## Surface energy and minimum direct gap calculated for films that contain chlorine

The surface energy and minimum direct gap shown here were obtained from LDA calculations in CP2K 2026.2 for 6 films that contain chlorine.

| crystal | crystal structure | film | surface energy (J/m²) | minimum direct gap (eV) |
|---|---|---|---|---|
| KCl(001) | rock salt | 15.6 Å | 0.2 | 5.03 |
| CaCl2(311) | fluorite | 10.0 Å | 0.5 | 4.86 |
| CdCl2(001) | Pnnm | 3.9 Å | 0.2 | 3.33 |
| CsICl2(11-20) | R-3m | 12.0 Å | 0.2 | 2.12 |
| CuCl(11-20) | wurtzite | 5.6 Å | 0.1 | 2.01 |
| CdBiS2Cl(001) | Pnma | 18.8 Å | 0.6 | 0.82 |

Sorting the crystals by minimum direct gap did not bring them into any recognisable order of surface energy. KCl(001) had the largest minimum direct gap of all the crystals, 5.03 eV, whereas the minimum direct gap of CdBiS2Cl(001) was the smallest, 0.82 eV.